# Crystals of three elements: calculated volume per atom and density

Below are volume per atom and density of 11 crystals of three elements. They come from PBEsol calculations run in the unnamed code. No calculation was needed for the mean atomic mass. The formula gives it.

```
crystal   structure  volume per atom (Å³)  mean atomic mass (u)  density (g/cm³)
Re2SiGe        P2_1                 14.01                 118.3             14.0
TaNbN2          P-6                 11.24                  75.5             11.1
In3Cu4Au      P-6m2                 17.12                  99.5              9.6
Zn2HgSn          Cm                 20.07                 112.5              9.3
LaWB4          Cmmm                 11.32                  61.0              8.9
TaNbP2       P4/mmm                 15.78                  84.0              8.8
LiNi2Ge     Heusler                 10.97                  49.2              7.5
NiAgO2         R-3m                 11.10                  49.6              7.4
InOF           Fddd                 12.65                  49.9              6.6
BaMn2Sb2     I4/mmm                 25.28                  98.1              6.4
In2PN          P3m1                 20.12                  68.7              5.7
```

On the whole, the volume per atom follows the mean atomic mass upward. Re2SiGe and In2PN go against the tendency. The mean atomic mass is higher for Re2SiGe, at 118.3 u against 68.7 u. Its volume per atom is still smaller, at 14.01 Å³ against 20.12 Å³.

TaNbN2 and InOF are another exception. TaNbN2 has the higher mean atomic mass, at 75.5 u against 49.9 u. Yet its volume per atom is smaller, at 11.24 Å³ against 12.65 Å³. A similar mean atomic mass does not mean a similar volume per atom. In3Cu4Au and BaMn2Sb2 have 99.5 u and 98.1 u, but 17.12 Å³ and 25.28 Å³. For the volume per atom, LiNi2Ge marks the low end of the table and BaMn2Sb2 the high end.